### Crystals that contain ruthenium: calculated mean nearest-neighbour distance and density

I ran vdW-DF-C09 calculations in SIESTA 5.4.2 for 11 crystals that contain ruthenium, and the table gives the mean nearest-neighbour distance and density that came out of them. The column for mean atomic mass needs no calculation. It follows from the formula of each crystal.

```
crystal             mean nearest-neighbour distance (Å)  mean atomic mass (u)  density (g/cm³)
IrRu (C2/m)                                        2.66                 146.6             17.7
IrRu3 (Imm2)                                       2.65                 123.9             15.1
IrRu5 (R32)                                        2.64                 116.3             14.3
RuSb2 (Pnnm)                                       2.64                 114.9              8.8
MnRu (WC type)                                     2.53                  78.0             10.8
RuSi (P2_13)                                       2.40                  64.6              8.2
CoPtRu2Si8 (R3m)                                   2.39                  56.7              6.4
Ba2ZrRuO6 (P4/mmm)                                 2.19                  56.3              6.8
Ni2PtRu2Si10 (R3m)                                 2.39                  53.0              6.0
Ni2PdRu2Si10 (R3m)                                 2.39                  47.1              5.3
RuO4 (C2/c)                                        1.71                  33.0              3.9
```

The density ranges from 3.9 g/cm³ for RuO4 to 17.7 g/cm³ for IrRu. A higher mean atomic mass usually goes with a higher density here.

RuSb2 and MnRu go against this: with 114.9 u against 78.0 u, RuSb2 has the higher mean atomic mass, while its density (8.8 g/cm³) is lower than that of MnRu (10.8 g/cm³). The volume per atom explains why RuSb2 is less dense than MnRu despite its heavier atoms. It is 21.648 Å³ for RuSb2 but only 12.049 Å³ for MnRu. The 3 crystals that contain iridium have a mean density of 15.7 g/cm³, the others one of 7.0 g/cm³.